The table lists the calculated volume per atom and formation energy of 8 crystals of three elements, obtained with RPBE in the unnamed code. Mean atomic masses are taken from the formulas, not from the calculations.

```
crystal  structure  volume per atom (Å³)  mean atomic mass (u)  formation energy (eV/atom)
MgHfO3      I4/mcm                  12.8                  50.2                      -2.643
NbV2C3       P-3m1                   9.9                  38.5                      -0.490
NbV2B3       P-3m1                  10.8                  37.9                      -0.462
ZrTiH2        Pmmm                  11.8                  35.3                      -0.310
TaMnZn        Ama2                  14.4                 100.4                      -0.006
VMnZn         Ama2                  13.4                  57.1                       0.124
VBC2        P6_3mc                   9.2                  21.4                       0.357
TaBC2       P6_3mc                  10.8                  53.9                       0.460
```

Among these crystals, TaBC2 has the highest formation energy, at 0.460 eV/atom, and MgHfO3 the lowest formation energy, at -2.643 eV/atom. In this set, the mean atomic mass does not follow the formation energy in any clear way.